The following table contains calculated maximum atomic spin moment and maximum gap near the Fermi level for 19 point defects in crystals that contain iron. All calculations used PBE and were run in Quantum ESPRESSO.

| crystal | crystal structure | defect | max. spin moment of an atom (μB) | max. gap near the Fermi level (eV) |
|---|---|---|---|---|
| ScFe2BiO6 | R3 | Bi vacancy, cell of 39 atoms | 3.401 | 0.292 |
| Fe3PO7 | R3m | O vacancy (3-fold site), cell of 32 atoms | 3.629 | 0.210 |
| SrMg2FeH8 | P-3m1 | H vacancy (next to 1 Fe), cell of 35 atoms | 0.359 | 0.787 |
| YFe3B4O12 | R32 | 4.17% N | 3.807 | 0.356 |
| BiFeO3 | R3c | Co-doped, cell of 30 atoms | 3.553 | 0.416 |
| FeAgMo2O8 | P2 | Cu interstitial, cell of 25 atoms | 3.420 | 0.274 |
| FePCl | Pmn2_1 | Fe interstitial, cell of 25 atoms | 1.402 | 0.256 |
| BaFeF4 | Cmc2_1 | Ni-doped, cell of 24 atoms | 3.492 | 0.741 |
| Sc2FeBiO6 | R3 | Bi interstitial, cell of 41 atoms | 3.515 | 0.254 |
| HfZnFe2O6 | R3 | N-doped, cell of 40 atoms | 3.483 | 0.454 |
| Sr2LaFeO6 | R-3 | Na-doped, cell of 30 atoms | 2.322 | 0.682 |
| GaFe3O6 | R3 | Pb-doped, cell of 40 atoms | 3.555 | 0.409 |
| BaFe2S4 | I4/m | Ba interstitial, cell of 29 atoms | 2.464 | 0.574 |
| FeBiSO2 | P4mm | Fe-on-Bi antisite, cell of 30 atoms | 3.588 | 0.321 |
| LaFe2BiO6 | R3 | Co-doped, cell of 30 atoms | 3.534 | 0.276 |
| FeS2 | Pa-3 | Fe-on-S antisite, cell of 24 atoms | 1.910 | 0.491 |
| AlFeBi2O6 | R3 | Sn-doped, cell of 30 atoms | 3.650 | 1.022 |
| Cr3FeO6 | R3 | Fe interstitial, cell of 41 atoms | 3.336 | 0.453 |
| GaFeSb2O6 | R3 | Sn-doped, cell of 30 atoms | 3.628 | 0.294 |

The maximum atomic spin moment and the maximum gap near the Fermi level do not appear to be correlated in any obvious way for these crystals. The maximum gap near the Fermi level ranges from 0.210 eV for the O vacancy in Fe3PO7 to 1.022 eV for Sn-doped AlFeBi2O6. A similar maximum atomic spin moment does not imply a similar maximum gap near the Fermi level: Ni-doped BaFeF4 and Co-doped LaFe2BiO6 have a maximum atomic spin moment of 3.492 μB and 3.534 μB respectively, whereas their maximum gaps near the Fermi level are 0.741 eV and 0.276 eV.